Results for germanium vacancies: outward shift of the neighbours and maximum gap near the Fermi level

We calculate the outward shift of the neighbours and maximum gap near the Fermi level of 11 germanium vacancies with rVV10 in the unnamed plane-wave code, and the table below gives the results.

```
crystal     crystal structure                                                defect  mean outward shift of neighbours (Å)  max. gap near the Fermi level (eV)
MgGe2Br6                P-3m1                          Ge vacancy, cell of 35 atoms                                 -0.04                                1.68
GeSnO2                 P4/nmm                          Ge vacancy, cell of 31 atoms                                  0.24                                1.00
GeSe                     Pnma                          Ge vacancy, cell of 31 atoms                                 -0.08                                0.88
Ge3SnSe3S                  Pm   Ge vacancy (next to 1 S and 2 Se), cell of 31 atoms                                 -0.03                                0.85
Sc2Ge2Te5               P-3m1                          Ge vacancy, cell of 35 atoms                                 -0.01                                0.79
Ge4SnTe4S                  Cm            Ge vacancy (site 2 of 4), cell of 29 atoms                                  0.05                                0.79
Ge2SnPbSe4                 Pm            Ge vacancy (site 1 of 2), cell of 31 atoms                                  0.01                                0.47
Ge2Sb2Te5               P-3m1                          Ge vacancy, cell of 35 atoms                                 -0.02                                0.47
Ge3SnTeSe3                 Pm  Ge vacancy (next to 2 Se and 1 Te), cell of 31 atoms                                  0.08                                0.39
Ge2BiSbTe5                R3m            Ge vacancy (site 2 of 2), cell of 35 atoms                                  0.03                                0.36
GeBi2Te4                  R3m                          Ge vacancy, cell of 27 atoms                                 -0.04                                0.33
```

Of all entries, the Ge vacancy in GeSnO2 shows the largest outward shift of the neighbours (0.24 Å) and the Ge vacancy in GeSe the smallest outward shift of the neighbours (-0.08 Å). We find no clear link between outward shift of the neighbours and maximum gap near the Fermi level here. Among the crystals that contain tin, 5 in all, the mean outward shift of the neighbours is 0.07 Å. For the rest it is -0.03 Å.